### Calculated volume per atom and density for crystals that contain sulfur

This file covers 10 crystals that contain sulfur. Their volume per atom and density are results of calculations with PBE+D3(BJ) in GPAW, not measured values.

```
crystal            volume per atom (Å³)  density (g/cm³)
Cu2TeS (P4mm)                      18.3            6.500
VWMo2S8 (P-6m2)                    17.1            5.528
NbMoSe2S2 (P-6m2)                  19.1            5.953
NbTeS (R3m)                        21.9            6.381
Nb3ReSe4S4 (P3m1)                  19.4            6.483
ScAuSeS (P3m1)                     23.6            6.221
W2MoSnS8 (P-6m2)                   18.4            6.308
Nb3WS8 (P-6m2)                     18.4            5.421
Nb3SnS8 (R3m)                      19.5            4.634
TiSnSe2S2 (P2/m)                   21.9            4.922
```

Values of the density lie between 4.634 g/cm³, for Nb3SnS8, and 6.500 g/cm³, for Cu2TeS. Within the present data, the density gives little indication of the volume per atom. To convert from atomic quantities, divide the mean atomic mass in u by the volume per atom in Å³ and multiply by 1.6605. The result is the density in g/cm³. Averaged over the 3 crystals that contain tin, the density is 5.288 g/cm³, while the remaining crystals average 6.070 g/cm³.